Volume per atom, net spin moment per atom and formation energy for a set of crystals of space group I4/mcm

For 16 crystals of space group I4/mcm we tabulate the volume per atom, net spin moment per atom and formation energy. These are computed results, obtained with PBE using VASP. Unlike the other columns, the mean atomic mass is fixed by the formula and was not computed.

| crystal | mean atomic mass (u) | volume per atom (Å³) | net moment per atom (μB) | formation energy (eV/atom) |
|---|---|---|---|---|
| Co2Ir | 103.36 | 13.6 | 1.273 | 0.385 |
| YFe9Sn4 | 76.17 | 16.0 | 1.404 | -0.015 |
| Mn5SiC2 | 40.85 | 9.4 | 0.344 | -0.054 |
| Mn2CoGeB | 50.45 | 11.2 | 0.454 | -0.064 |
| LaCr4Fe5Ge4 | 65.47 | 14.1 | 0.431 | -0.106 |
| Mn2CrSiB | 40.15 | 11.2 | 0.798 | -0.115 |
| Ca5ZnNi2 | 47.89 | 26.5 | 0.000 | -0.160 |
| Ca5CdNi2 | 53.77 | 27.5 | 0.000 | -0.195 |
| Nb9Fe2Ni2Si | 78.09 | 15.8 | 0.161 | -0.207 |
| Fe4NiB2As | 47.33 | 10.0 | 0.823 | -0.223 |
| Hf4NiBi2 | 170.09 | 22.6 | 0.000 | -0.273 |
| V4MoAs3 | 65.56 | 14.3 | 0.000 | -0.340 |
| LaFe9Si4 | 53.85 | 12.7 | 0.789 | -0.389 |
| Ti5CoSb2 | 67.72 | 17.4 | 0.000 | -0.453 |
| Hf4FeSb2 | 144.76 | 21.9 | 0.081 | -0.456 |
| Zr5CrSb2 | 93.95 | 21.5 | 0.000 | -0.473 |

The crystals YFe9Sn4 and Nb9Fe2Ni2Si have nearly the same volume per atom (16.0 Å³ and 15.8 Å³) but clearly different net spin moments per atom (1.404 μB and 0.161 μB). As a general trend, a crystal with a larger volume per atom tends to have a smaller net spin moment per atom.

One case running against this is YFe9Sn4, whose volume per atom (16.0 Å³) exceeds that of Mn5SiC2 (9.4 Å³) while its net spin moment per atom (1.404 μB) is larger than that of Mn5SiC2 (0.344 μB). Hf4FeSb2 also departs from the pattern when set against V4MoAs3: its volume per atom is larger (21.9 Å³ against 14.3 Å³), yet its net spin moment per atom is larger (0.081 μB against 0.000 μB). Averaged over the 3 crystals that contain antimony, the net spin moment per atom is 0.027 μB. For the remaining crystals it is 0.498 μB.

Calculations of this kind do not show whether all of these crystals can actually be made, and some of them exist only on paper.